The table lists 12 crystals that contain silver with their cohesive energies, calculated with PBEsol in VASP. Relaxation of the structures had been done with r2SCAN in advance. The mean atomic mass is not a calculated result. It follows from the formula.

| crystal | structure | cohesive energy (eV/atom) | mean atomic mass (u) |
|---|---|---|---|
| Ag3P | R-3m | 3.000 | 88.6 |
| GaAgSe2 | P-4m2 | 3.411 | 83.9 |
| AgGaS2 | P3m1 | 3.625 | 60.4 |
| AlAgSe2 | P3m1 | 3.748 | 73.2 |
| AlAgSe2 | P-4m2 | 3.760 | 73.2 |
| AgAsN2 | I-42d | 3.795 | 52.7 |
| AlAgS2 | P3m1 | 4.136 | 49.7 |
| GaAgO2 | P3m1 | 4.441 | 52.4 |
| GaAgO2 | R-3m | 4.513 | 52.4 |
| AgPN2 | I-42d | 4.582 | 41.7 |
| AlAgO2 | P3m1 | 5.363 | 41.7 |
| AlAgO2 | R-3m | 5.438 | 41.7 |

A tendency is seen for the mean atomic mass to be lower in crystals whose cohesive energy is higher. Against the tendency, the mean atomic mass of AlAgSe2 (P-4m2) is higher than that of AgGaS2 (73.2 u against 60.4 u), although AlAgSe2 (P-4m2) has the higher cohesive energy (3.760 eV/atom against 3.625 eV/atom). The cohesive energy of AlAgSe2 (P3m1) (3.748 eV/atom) is close to that of AgAsN2 (3.795 eV/atom). Their mean atomic masses, 73.2 u and 52.7 u, differ clearly. The highest cohesive energy in the table is found for AlAgO2 (R-3m) (5.438 eV/atom), the lowest for Ag3P (3.000 eV/atom).